Calculated values only: band gaps of 7 crystals of three elements, obtained with GPAW 26.7.0 at the HSE06@PBE level. Before these calculations, all structures had been relaxed using r2SCAN. Mean atomic masses come from the formulas, not from the calculations.

```
crystal   structure  mean atomic mass (u)  band gap (eV)
Si4GeSn      C222_1                 50.61            0.9
Au3AsSe3        R3c                128.96            1.6
Na2Zn2O3     P2_1/c                 32.11            2.8
Zn3WN4       Pmn2_1                 54.50            3.9
Ga4GeO8        C2/m                 36.89            4.1
ZnCO3          R-3c                 25.08            5.8
SiGeO4           Pc                 27.45            6.3
```

In general, the band gap falls as the mean atomic mass rises, with a few departures. Compare Au3AsSe3 with Si4GeSn. The mean atomic mass of Au3AsSe3 is 128.96 u, that of Si4GeSn 50.61 u, and yet the band gap of Au3AsSe3 (1.6 eV) is larger than that of Si4GeSn (0.9 eV).

At 6.3 eV, the band gap of SiGeO4 is the largest in the set, while Si4GeSn sits at the bottom with 0.9 eV. Mean band gap: 4.8 eV for the 4 crystals that contain oxygen, 2.1 eV for all others.